### Films with (100) faces that contain fluorine and their minimum direct gap and surface energy

Below are 13 films with (100) faces that contain fluorine. For each, the minimum direct gap and surface energy are given. The values come from PBE calculations in Quantum ESPRESSO.

```
crystal         crystal structure    film  minimum direct gap (eV)  surface energy (J/m²)
Cs2PdI2F4(100)               C2/m  13.3 Å                    0.705                  0.118
LiAgF2(100)                Pmn2_1   9.4 Å                    1.674                  0.280
Cd2SnF6(100)               I4/mmm   5.9 Å                    2.247                  0.354
BaClF(100)                 P4/nmm  11.1 Å                    4.896                  0.395
YTeF(100)                  P4/nmm  12.2 Å                    0.910                  0.415
BaCdSbF(100)               P4/nmm   9.3 Å                    0.795                  0.458
BiF3(100)                    Pnma   9.8 Å                    4.468                  0.458
SrAgSeF(100)               P4/nmm   4.2 Å                    1.061                  0.466
Au4N3F3(100)                   C2   9.0 Å                    0.376                  0.506
Na3HF2(100)                  C2/m  10.0 Å                    3.618                  0.520
SrZnPF(100)                P4/nmm   8.1 Å                    1.299                  0.666
Al4N3F3(100)                   C2  16.4 Å                    1.671                  1.683
HfNF(100)                  Pmn2_1   5.0 Å                    2.175                  1.796
```

Of all entries, BaClF(100) has the largest minimum direct gap: 4.896 eV. At the other end is Au4N3F3(100), with 0.376 eV. The minimum direct gap does not predict the surface energy here. No clear tendency is visible. Compare LiAgF2(100) and Al4N3F3(100). Minimum direct gap: 1.674 eV and 1.671 eV. Surface energy: 0.280 J/m² and 1.683 J/m². Similar minimum direct gap, different surface energy.